Each of the 8 single layers in the table has been treated with r2SCAN+D3(BJ) in the unnamed code, and the net spin moment per atom and mean nearest-neighbour distance given there are the results of these calculations.

```json
[
  {"crystal": "VMoO5", "net moment per atom (μB)": 0.143, "mean nearest-neighbour distance (Å)": 1.7064},
  {"crystal": "LaNdSe6", "net moment per atom (μB)": 0.377, "mean nearest-neighbour distance (Å)": 2.8890},
  {"crystal": "CuCl2", "net moment per atom (μB)": 0.333, "mean nearest-neighbour distance (Å)": 2.2779},
  {"crystal": "NaTiWO4", "net moment per atom (μB)": 0.091, "mean nearest-neighbour distance (Å)": 2.0600},
  {"crystal": "LaNdTe6", "net moment per atom (μB)": 0.381, "mean nearest-neighbour distance (Å)": 3.1677},
  {"crystal": "VSnS4", "net moment per atom (μB)": 0.167, "mean nearest-neighbour distance (Å)": 2.4337},
  {"crystal": "ZrHfV2Se8", "net moment per atom (μB)": 0.191, "mean nearest-neighbour distance (Å)": 2.5655},
  {"crystal": "VBiTe3", "net moment per atom (μB)": 0.400, "mean nearest-neighbour distance (Å)": 2.8737}
]
```

Crystals with a larger net spin moment per atom tend to have a larger mean nearest-neighbour distance as well. The tendency is not without exceptions. Thus VMoO5 has a larger net spin moment per atom than NaTiWO4 (0.143 μB against 0.091 μB), yet its mean nearest-neighbour distance is smaller: 1.7064 Å compared with 2.0600 Å. Of the crystals listed, VBiTe3 has the largest net spin moment per atom, at 0.400 μB, and NaTiWO4 the smallest, at 0.091 μB.